## Computed density, mean nearest-neighbour distance and formation energy across crystals of space group P2/m

For 10 crystals of space group P2/m, the density, mean nearest-neighbour distance and formation energy shown below come from calculations with PET-OMat-S, run in UPET.

```
crystal     density (g/cm³)  mean nearest-neighbour distance (Å)  formation energy (eV/atom)
ScGaInBN4             4.578                                1.705                       −0.51
MnFeB8                4.550                                1.775                       −0.22
Co5Ru                 9.576                                2.491                        0.11
NiPdTe2Se2            7.244                                2.497                       −0.28
CaTi2S4               3.105                                2.508                       −1.58
Al2InNi               5.635                                2.637                        0.00
AgW3                 16.665                                2.701                        0.47
Ti2TaNbW4            13.768                                2.754                       −0.02
ZnGaHgSb2             7.045                                2.883                        0.15
GeSnPb2Cl8            4.438                                2.933                       −1.16
```

- AgW3 tops the list for formation energy with 0.47 eV/atom, while CaTi2S4 comes last with −1.58 eV/atom.
- As a rule, density and formation energy rise together in this table.
- Not every pair fits. With a density of 13.768 g/cm³, Ti2TaNbW4 is ahead of ZnGaHgSb2 at 7.045 g/cm³, but its formation energy of −0.02 eV/atom is lower than the 0.15 eV/atom of ZnGaHgSb2.